**Calculated elastic constant C44 and maximum zone-centre phonon frequency without LO shift of crystals of space group P3m1 that contain carbon**

Listed here are 9 crystals of space group P3m1 that contain carbon together with their elastic constant C44 and maximum zone-centre phonon frequency without LO shift, as calculated in UPET at the PET-OMAD-S level.

```
crystal     C44 (GPa)  max. phonon at Γ, no LO shift (cm⁻¹)
Nb6WAs5C2      142.39                                 544.0
Hf2NbC2N       193.37                                 644.4
TaNbC2         186.65                                 685.7
Si7C            50.70                                 714.4
VAlC2           83.23                                 729.0
Si4Ge2SnC3      58.80                                 763.9
VWSi2C4         44.05                                 795.0
Ta2WSi3C6       50.07                                 810.7
HfTa2SiC4       49.05                                 817.8
```

As a rule, though not always, a higher elastic constant C44 comes with a lower maximum zone-centre phonon frequency without LO shift. Hf2NbC2N does not follow this pattern: its elastic constant C44 is higher than that of Nb6WAs5C2 (193.37 GPa against 142.39 GPa), yet its maximum zone-centre phonon frequency without LO shift is higher (644.4 cm⁻¹ against 544.0 cm⁻¹).